**A worked example: effective electron masses in crystals of four elements**

We calculated the effective electron masses of 11 crystals of four elements with r2SCAN, running the calculations in the unnamed code. The table gathers the results. Note the difference in origin: the mean atomic mass follows from the formula, not from the calculations. These calculations do not settle whether all of the crystals can be made. Some of them have so far only been studied on paper.

\begin{tabular}{lrrr}
\hline
crystal & structure & electron mass (mₑ) & mean atomic mass (u) \\
\hline
Li2Nb2N3F3 & C2 & 1.548 & 29.87 \\
SrAl2Ge2O8 & P-3 & 0.444 & 31.91 \\
Al2Cd3SnO8 & Cm & 0.269 & 45.56 \\
ZnGa2SnN4 & I-42m & 0.116 & 47.45 \\
BaSrZr2O6 & Cmmm & 0.529 & 50.34 \\
Sr2HfGeO6 & Fm-3m & 0.892 & 52.24 \\
Cs3TlSn2Cl12 & P-4m2 & 0.582 & 70.33 \\
Ga3SbAsP & Cm & 0.112 & 72.80 \\
KNaAl2Te4 & I422 & 0.338 & 78.31 \\
Zn2Pb2SeS3 & P3m1 & 0.768 & 90.04 \\
Mg2PbTe2Se & Cm & 0.587 & 98.33 \\
\hline
\end{tabular}

Of all the crystals listed, Li2Nb2N3F3 has the largest effective electron mass and Ga3SbAsP the smallest effective electron mass, with 1.548 mₑ and 0.112 mₑ. Plotting effective electron mass against mean atomic mass for these crystals would give no clear trend.